**The effective hole mass and minimum direct gap of crystals that contain germanium**

This table holds calculated values of the effective hole mass and minimum direct gap for 17 crystals that contain germanium, obtained with GLLB-SC in GPAW. The calculations start from crystal structures relaxed with PBE. The mean atomic mass is given by the formula and is not a calculated result. Some of these crystals exist only on paper, and calculations of this kind do not show which of them can be made.

```
crystal      structure  hole mass (mₑ)  mean atomic mass (u)  minimum direct gap (eV)
Cs2GePbI6       P4/mmm            0.15                130.71                     1.57
CsGeI2Br          Pmmm            0.41                107.85                     2.94
Ge2Sn2Te3Se         Cm            0.26                105.56                     0.71
Si2Ge3Sn         I-4m2            0.07                 65.46                     0.46
GeSnS2             R3m            0.23                 63.86                     0.57
Zn2GeSnN4           Pc            0.35                 47.27                     1.51
GeSnO4         P-42_1m            2.17                 42.56                     2.46
Sc2GeS4          I-4m2            0.18                 41.54                     1.68
HfTi2GeO8         Imm2            2.51                 39.57                     3.50
Ge2N2O            Imm2            1.72                 37.85                     4.50
Si13Ge3             Cm            0.21                 36.44                     1.29
GeO2              Pbcn            0.96                 34.88                     3.26
GeSiC2           P-4m2            0.42                 31.18                     2.91
Si3GeC2         C222_1            0.42                 30.15                     0.88
Si2GeC3         P6_3mc            0.55                 27.47                     4.47
SiGeO4          P2_1/c            1.49                 27.45                     4.83
Si3GeO8           P2/m            1.47                 23.74                     5.95
```

The table shows a general tendency for the effective hole mass to increase along with the minimum direct gap, although not in every case. An exception is Si2GeC3: its minimum direct gap of 4.47 eV is larger than that of GeSnO4 (2.46 eV), while its effective hole mass of 0.55 mₑ is smaller than that of GeSnO4 (2.17 mₑ). A close match in minimum direct gap, 4.50 eV for Ge2N2O and 4.47 eV for Si2GeC3, comes here with a clear gap in effective hole mass, 1.72 mₑ against 0.55 mₑ.